**Formation energy and minimum direct gap of crystals of three elements**

The formation energy and minimum direct gap below are computed values. We got them with revPBE+D3(BJ) in VASP 6.6.1, for 7 crystals of three elements.

| crystal | formation energy (eV/atom) | minimum direct gap (eV) |
|---|---|---|
| SrCa2F6 (P-3m1) | -3.93 | 7.4 |
| SrMg2F6 (P-3m1) | -3.48 | 6.5 |
| SrCd2F6 (P-3m1) | -2.71 | 4.1 |
| LiHF2 (R-3m) | -2.29 | 8.6 |
| Si2CO2 (I-4m2) | -1.56 | 2.8 |
| Ga2TeSe (R3m) | -0.39 | 0.2 |
| Ge3Sn3N8 (R3) | 0.15 | 0.8 |

The formation energy and the minimum direct gap mostly pull in opposite directions. The crystals with the higher formation energy tend to have the smaller minimum direct gap. Here's an exception. The formation energy of LiHF2, -2.29 eV/atom, is higher than the -3.48 eV/atom of SrMg2F6. Even so, the minimum direct gap of LiHF2 is larger: 8.6 eV, where SrMg2F6 has 6.5 eV. Mean minimum direct gap: 6.7 eV for the 4 crystals that contain fluorine, 1.3 eV for the others.